### Comparing maximum gap near the Fermi level and substitution energy among point defects in crystals that contain selenium

Here we look at 9 point defects in crystals that contain selenium. Their maximum gap near the Fermi level and substitution energy, as listed below, are results of calculations with LDA, performed in VASP.

| crystal | crystal structure | defect | max. gap near the Fermi level (eV) | substitution energy (eV) |
|---|---|---|---|---|
| Mg3SeS2 | P3m1 | As-doped, cell of 24 atoms | 1.96 | 3.616 |
| Mg5Te3Se2 | R-3m | Mn-doped, cell of 30 atoms | 0.24 | 2.592 |
| MgSnSeS | R3m | Cu-doped, cell of 28 atoms | 0.28 | 2.518 |
| CdSe | zinc blende | P-doped, cell of 32 atoms | 0.40 | 1.899 |
| ZnCdTeSe | R3m | Bi-doped, cell of 28 atoms | 0.55 | 1.520 |
| ZnCdSeS | R3m | Te-doped, cell of 28 atoms | 1.02 | 0.515 |
| Zn2CdSe3 | P3m1 | Cl-doped, cell of 24 atoms | 0.73 | 0.368 |
| MgZnCd4Se6 | Pm | Cl-doped, cell of 24 atoms | 0.71 | 0.344 |
| GeSe | – | Al-doped, sheet, cell of 32 atoms | 0.38 | −0.541 |

The substitution energy ranges from −0.541 eV for Al-doped GeSe to 3.616 eV for As-doped Mg3SeS2. In this table, substitution energy and maximum gap near the Fermi level show no clear relation to each other. If we separate the 4 crystals that contain magnesium from the rest, we find an average substitution energy of 2.268 eV for this group and 0.752 eV for the remaining crystals.

In what follows, the defects carry no charge. Their energies assume that atoms are exchanged with the pure elements.